For 15 crystals that contain zirconium we compute the formation energy, Fermi velocity and volume per atom with PBE, using VASP, and collect the results in the table below. Unlike the other columns, the mean atomic mass requires no calculation, since the formula determines it.

```
crystal  structure  mean atomic mass (u)  formation energy (eV/atom)  mean Fermi velocity (×10⁵ m/s)  volume per atom (Å³)
ZrCrN2       P-3m1                 42.81                       -0.84                            3.79                 10.82
ZrTiN2       P-6m2                 41.78                       -1.62                            4.08                 10.89
ZrWN2         R-3m                 75.77                       -0.79                            6.07                 11.09
ZrMoN2        R-3m                 53.80                       -0.94                            4.75                 11.10
ZrMoC2        R-3m                 52.80                       -0.47                            4.87                 11.55
ZrAlC2      P4/mmm                 35.56                       -0.02                            4.44                 11.78
ZrGeN2      P4/mmm                 47.97                       -0.52                            6.71                 12.24
Zr2PN         R-3m                 56.86                       -1.45                            3.90                 15.23
ZrTaSi2       Pmm2                 82.09                       -0.36                            5.59                 16.98
ZrTiGe2       Cmmm                 71.09                       -0.52                            3.38                 17.87
ZrTaAl2     P4/mmm                 81.53                       -0.30                            5.32                 17.99
ZrNbAg2       Amm2                 99.97                        0.15                            2.98                 18.86
NaZrS2         R3m                 44.58                       -1.49                            4.81                 20.30
ZrHf2V        Imm2                124.79                        0.13                            2.22                 20.55
ZrAs     NiAs type                 83.07                       -1.10                            4.16                 21.05
```

ZrGeN2 shows the highest Fermi velocity in the table (6.71 ×10⁵ m/s), while ZrHf2V shows the lowest (2.22 ×10⁵ m/s). The Fermi velocity does not follow the volume per atom in any evident way here.